**Crystals of space group P-3m1 and their calculated elastic constant C33, shear modulus and elastic constant C13**

Listed here are 12 crystals of space group P-3m1 together with their elastic constant C33, shear modulus and elastic constant C13, which were computed with PET-MAD-S 1.6 using UPET.

```
crystal      C33 (GPa)  shear modulus (GPa)  C13 (GPa)
Nb4CN3          637.12               186.64         87
HfW2MoN4        635.56               188.87        206
HfMoN2          550.44               150.20        238
Al2W4CN         464.85               107.92        141
Ti3CN2          432.48               165.64        156
Zr3CN2          376.00               148.35        131
Hf3CN2          371.85               149.94        138
GaTlAg2O4       341.60                25.50         84
Zr2HfN3         338.65               131.17        148
Al2GaF9         195.05                72.89         97
Ag3Bi2AsSe6      72.81                20.04         47
Ge2SnTe2Se       69.67                28.81         35
```

The shear modulus ranges from 20.04 GPa for Ag3Bi2AsSe6 up to 188.87 GPa for HfW2MoN4. In general, a higher shear modulus goes along with a higher elastic constant C33 in this set.

The tendency does not hold for every pair. Hf3CN2 has the higher shear modulus (149.94 GPa against 107.92 GPa for Al2W4CN), yet its elastic constant C33 of 371.85 GPa is lower than that of Al2W4CN, at 464.85 GPa. The shear modulus varies without a consistent direction in the series Ti3CN2 165.64 GPa, Zr3CN2 148.35 GPa, Hf3CN2 149.94 GPa. Taken separately, the 8 crystals that contain nitrogen average 153.59 GPa in shear modulus, and the rest average 36.81 GPa.